Table of electron affinity, mean nearest-neighbour distance, ionisation energy and band gap for sheets that contain nitrogen

The table below lists electron affinity, mean nearest-neighbour distance, ionisation energy and band gap for 10 sheets that contain nitrogen, calculated with r2SCAN in VASP 6.6.1.

| crystal | electron affinity (eV) | mean nearest-neighbour distance (Å) | ionisation energy (eV) | band gap (eV) |
|---|---|---|---|---|
| B3P2N | 3.3 | 1.5922 | 4.515 | 1.18 |
| Ga3P2N | 3.4 | 1.9790 | 5.067 | 1.68 |
| B2AsN | 3.9 | 1.5940 | 5.404 | 1.55 |
| AlBN2 | 1.6 | 1.5321 | 5.527 | 3.90 |
| GaN | 2.8 | 1.8411 | 5.535 | 2.71 |
| AlN | 2.1 | 1.7923 | 5.557 | 3.47 |
| Al3BN4 | 2.1 | 1.6165 | 5.581 | 3.52 |
| AlB2N3 | 1.3 | 1.5145 | 5.653 | 4.36 |
| AlB3N4 | 1.2 | 1.4944 | 5.807 | 4.64 |
| ZrNCl | 4.7 | 2.3435 | 6.944 | 2.20 |

There is a tendency for the band gap to go down as the electron affinity goes up, with some exceptions. ZrNCl and B3P2N go against this tendency. ZrNCl has the larger electron affinity (4.7 eV against 3.3 eV), yet its band gap is larger (2.20 eV against 1.18 eV).